Listed below are 13 crystals that contain germanium with their formation energy, net spin moment per atom and volume per atom. All values were calculated with PBE+U in VASP.

```
crystal	structure	formation energy (eV/atom)	net moment per atom (μB)	volume per atom (Å³)
BaEu2Ir4Ge16	I4/mmm	-0.36	0.60	21.03
Gd2AlGe6	C2/m	-0.40	0.00	20.92
GdAu4Ge2	P4_2/mmc	-0.35	1.02	19.93
Eu2Y2Rh9Ge5	R-3m	-0.79	0.77	17.74
RbNiGe3O8	C2	-1.87	0.00	17.03
KCoGeO4	Pna2_1	-1.84	0.00	16.44
EuRh9Ge4	I4/mcm	-0.41	0.50	16.18
SrCo2Ge2O8	P1	-1.99	0.61	15.65
Eu2Ge5N8	Pmn2_1	-0.53	0.93	14.35
Ca2Cr2GeO7	P-42_1m	-2.46	0.50	14.00
Mn2GeO4	P2_12_12_1	-2.11	0.00	12.70
GdMnGe2O7	Cmme	-2.53	1.00	11.92
LuCoGe2O7	Cmme	-2.36	0.00	11.07
```

When the crystals are compared by formation energy and by net spin moment per atom, no clear connection between the two is found.